# Calculated c-axis Drude plasma energy, Young's modulus, elastic constant C13 and c-axis product of resistivity and mean free path of crystals of space group I-4m2

This entry collects calculated values of the c-axis Drude plasma energy, Young's modulus, elastic constant C13 and c-axis product of resistivity and mean free path for 11 crystals of space group I-4m2. All calculations were carried out in the unnamed plane-wave code at the r2SCAN level.

| crystal | c-axis Drude plasma energy (eV) | Young's modulus (GPa) | C13 (GPa) | c-axis product of resistivity and mean free path (×10⁻¹⁶ Ω m²) |
|---|---|---|---|---|
| AlCuRu2 | 3.8 | 184.9 | 213.2 | 10.59 |
| HfPdRuSi2 | 6.1 | 236.1 | 135.2 | 9.04 |
| ZrPtRuSi2 | 6.0 | 263.7 | 130.5 | 9.58 |
| Ta2Mo2CN | 4.6 | 393.7 | 183.8 | 11.06 |
| TiAl2Ag | 5.7 | 141.9 | 80.7 | 7.20 |
| WMoC | 4.2 | 469.1 | 179.7 | 12.89 |
| TiGa2Ag | 5.9 | 117.8 | 76.8 | 7.58 |
| TiPtRuSi2 | 5.4 | 197.2 | 128.7 | 9.14 |
| VWC | 2.2 | 316.6 | 158.7 | 31.28 |
| AlCuAu2 | 5.6 | 70.3 | 121.5 | 15.47 |
| CuAg2Sn | 5.9 | 55.0 | 92.9 | 15.20 |

A tendency can be seen for the elastic constant C13 to be higher in those crystals whose Young's modulus is higher. One departure from this pattern concerns ZrPtRuSi2 and AlCuRu2. The Young's modulus of ZrPtRuSi2 is higher (263.7 GPa against 184.9 GPa), while its elastic constant C13 is lower (130.5 GPa against 213.2 GPa).

The same departure is seen for TiAl2Ag relative to AlCuAu2: with 141.9 GPa against 70.3 GPa, TiAl2Ag has the higher Young's modulus, and yet its elastic constant C13 (80.7 GPa) is lower than that of AlCuAu2 (121.5 GPa). The Young's modulus ranges from 55.0 GPa for CuAg2Sn to 469.1 GPa for WMoC.